# Mean nearest-neighbour distance and electron affinity computed for films that contain silicon

Below are calculated values of the mean nearest-neighbour distance and electron affinity for 13 films that contain silicon, obtained with PBE in GPAW.

```
crystal	crystal structure	film	mean nearest-neighbour distance (Å)	electron affinity (eV)
K2SiF6(110)	Fm-3m	11.7 Å	1.971	1.57
SnGeSiC(11-20)	P3m1	7.5 Å	2.064	4.39
Si2PbC3(100)	Imm2	9.8 Å	1.918	4.85
Ba6SiGeI4(010)	Fdd2	3.6 Å	3.266	2.08
HfTi2Si3C6(010)	Cm	14.5 Å	1.927	3.67
MgSiN2(100)	Pna2_1	13.3 Å	1.804	2.60
BaAl2Si2(010)	Pnma	4.3 Å	2.598	3.20
CaMgAl4Si4(11-20)	–	8 Å, Mg at the surface	2.569	4.18
SiSnC2(11-20)	R3m	10.0 Å	1.930	4.58
SnSiO4(010)	Cmmm	6.5 Å	1.866	5.94
SiS2(110)	I-42d	12.0 Å	2.108	4.31
MgSiAs2(110)	I-42d	4.2 Å	2.360	4.24
BeSiN2(110)	I-42d	5.8 Å	1.680	3.28
```

Across the table, the electron affinity ranges from 1.57 eV for K2SiF6(110) to 5.94 eV for SnSiO4(010). The mean nearest-neighbour distance does not follow the electron affinity in any evident way here. The 3 crystals that contain tin have a mean electron affinity of 4.97 eV, compared with 3.40 eV for the others.